The table lists the Young's modulus and mean nearest-neighbour distance of 19 crystals of space group P4/mmm, calculated with r2SCAN in the unnamed code.

| crystal | Young's modulus (GPa) | mean nearest-neighbour distance (Å) |
|---|---|---|
| Y2InCu | 89 | 3.1531 |
| Sn2AsP | 99 | 2.8278 |
| AgPt | 123 | 2.7664 |
| ZnCdO2 | 161 | 2.2576 |
| SrCaO2 | 168 | 2.4966 |
| TaAlPt2 | 171 | 2.6845 |
| Ti2Al5Mo | 184 | 2.7478 |
| TiGa | 197 | 2.7939 |
| Ti2NbAl5 | 210 | 2.7739 |
| CdCo2Si | 230 | 2.4318 |
| ZnCo2Si | 236 | 2.3710 |
| Ta3AlRu2 | 238 | 2.7461 |
| TaAl5CuW | 248 | 2.6670 |
| Ba3Hf2SnO9 | 264 | 2.2460 |
| Ba2ZrTiO6 | 267 | 2.1855 |
| MgTiCo6C2 | 282 | 2.0066 |
| TiAgIr2 | 293 | 2.7365 |
| ScAl2GaN4 | 434 | 2.0365 |
| CrMoC2 | 447 | 2.1139 |

The values of mean nearest-neighbour distance span from 3.1531 Å for Y2InCu down to 2.0066 Å for MgTiCo6C2. As a tendency, the mean nearest-neighbour distance and the Young's modulus move in opposite directions. The tendency does not hold for Ta3AlRu2 and ZnCdO2. Although Ta3AlRu2 has a larger mean nearest-neighbour distance, 2.7461 Å against 2.2576 Å, its Young's modulus of 238 GPa is higher than the 161 GPa of ZnCdO2. Whether all of these crystals can be made is not shown by the calculations. Some exist only on paper.